Calculated Debye temperature and elastic constant C44 of crystals that contain aluminium

The table contains 15 crystals that contain aluminium. For each crystal it shows the Debye temperature and elastic constant C44, calculated with MACE-MPA-0 in MACE 0.3.16.

| crystal | structure | elastic Debye temperature (K) | C44 (GPa) |
|---|---|---|---|
| LiAlO2 | R-3m | 921.9 | 64.8 |
| LaYAl2O6 | P4/mmm | 686.8 | 135.9 |
| LaAlO3 | R-3c | 599.9 | 103.4 |
| AlInO3 | R3m | 573.1 | 102.5 |
| TaNbAl2Fe4 | R-3m | 532.5 | 118.2 |
| TaAlMoC | P-6m2 | 445.0 | 110.8 |
| TiAlNiCu | F-43m | 437.5 | 97.6 |
| TiAl3Co3Mo | R-3m | 435.1 | 48.9 |
| TiTaAl3Co3 | R-3m | 405.2 | 51.6 |
| Mg2AlCuS4 | I-42m | 361.1 | 32.0 |
| Al2GaSbP2 | P3m1 | 357.5 | 32.1 |
| AlGaS3 | R-3 | 324.7 | 16.3 |
| AlSb | zinc blende | 263.6 | 32.4 |
| AlIn2As3 | I-4m2 | 245.5 | 35.9 |
| AlInSe3 | R32 | 218.6 | 15.0 |

- The highest Debye temperature in the table belongs to LiAlO2 (921.9 K), and the lowest to AlInSe3 (218.6 K).
- As a rule of thumb for this table, the higher the Debye temperature, the higher the elastic constant C44. Not every pair of crystals follows it.
- The tendency does not hold for LiAlO2 and TaNbAl2Fe4. For LiAlO2, the Debye temperature is 921.9 K and the elastic constant C44 is 64.8 GPa. For TaNbAl2Fe4, they are 532.5 K and 118.2 GPa. So LiAlO2 has the higher Debye temperature but the lower elastic constant C44.
- The Debye temperature of TiAlNiCu is 437.5 K and that of TiAl3Co3Mo is 435.1 K, almost the same. Their elastic constants C44, 97.6 GPa and 48.9 GPa, differ clearly.
- The mean Debye temperature is 695.4 K for the 4 crystals that contain oxygen and 366.0 K for the crystals that do not.